VASP 6.6.1 calculations with r2SCAN gave the band gap, mean nearest-neighbour distance and lattice parameter c of the 11 crystals of space group Pmn2_1 that contain nitrogen in the table.

```
crystal  band gap (eV)  mean nearest-neighbour distance (Å)  c (Å)
SiCN2             1.99                                1.538   6.12
Cd3WN4            1.50                                2.019   5.78
GaBSbN            0.00                                1.852   5.73
GaBAsN            0.56                                1.796   5.44
ZrTiN             0.00                                2.146   5.19
TaNb2N3           0.00                                2.223   5.11
NbNCl             0.00                                2.074   5.10
HfTiN             0.00                                2.137   5.09
NbBrN             0.00                                2.134   5.00
Ga2AsN            0.00                                2.072   4.97
NbHN              0.00                                1.984   4.77
```

The lattice parameter c is largest for SiCN2 (6.12 Å) and smallest for NbHN (4.77 Å). On the whole, the band gap is larger for crystals whose lattice parameter c is larger. The tendency fails for GaBSbN compared with GaBAsN. Its lattice parameter c is larger (5.73 Å against 5.44 Å), but its band gap is smaller (0.00 eV against 0.56 eV).